Table of elastic constant C33, transverse speed of sound, minimum direct gap and bulk modulus for crystals that contain aluminium

For 12 crystals that contain aluminium, I computed the elastic constant C33, transverse speed of sound, minimum direct gap and bulk modulus with VASP at the PBEsol level, and the results are collected in the following table.

\begin{tabular}{lrrrrr}
\hline
crystal & structure & C33 (GPa) & transverse speed of sound (km/s) & minimum direct gap (eV) & bulk modulus (GPa) \\
\hline
AlN & wurtzite & 356 & 6.07 & 4.11 & 202.1 \\
ScAl2GaN4 & R-3m & 550 & 5.80 & 2.14 & 238.8 \\
BaAl2Te4 & I422 & 64 & 1.80 & 1.65 & 25.8 \\
AlBPN & R3m & 396 & 6.22 & 1.56 & 171.7 \\
Al2CS & P-4m2 & 188 & 4.98 & 1.31 & 118.0 \\
AlCd2AgS4 & I-42m & 79 & 2.07 & 1.29 & 67.1 \\
SrTiAl2O6 & P4/mmm & 380 & 5.15 & 0.88 & 198.2 \\
ScAlGa2Se6 & R3 & 115 & 1.97 & 0.83 & 73.4 \\
Al3InSb2As2 & P-4m2 & 84 & 2.60 & 0.82 & 58.2 \\
Al5SbAs4 & R3m & 133 & 3.09 & 0.71 & 67.3 \\
Al2BAsP2 & I-4m2 & 184 & 4.14 & 0.68 & 97.4 \\
AlAgTe2 & P-4m2 & 67 & 1.74 & 0.56 & 50.3 \\
\hline
\end{tabular}

Of the crystals in the table, ScAl2GaN4 has the highest bulk modulus (238.8 GPa) and BaAl2Te4 the lowest (25.8 GPa). A higher elastic constant C33 usually goes together with a higher bulk modulus in this table. Compared with AlN, AlBPN has a higher elastic constant C33, 396 GPa against 356 GPa. Its bulk modulus, however, is lower: 171.7 GPa for AlBPN and 202.1 GPa for AlN. Averaged over the 3 crystals that contain nitrogen, the bulk modulus is 204.2 GPa. For the rest of the table, the mean is 84.0 GPa.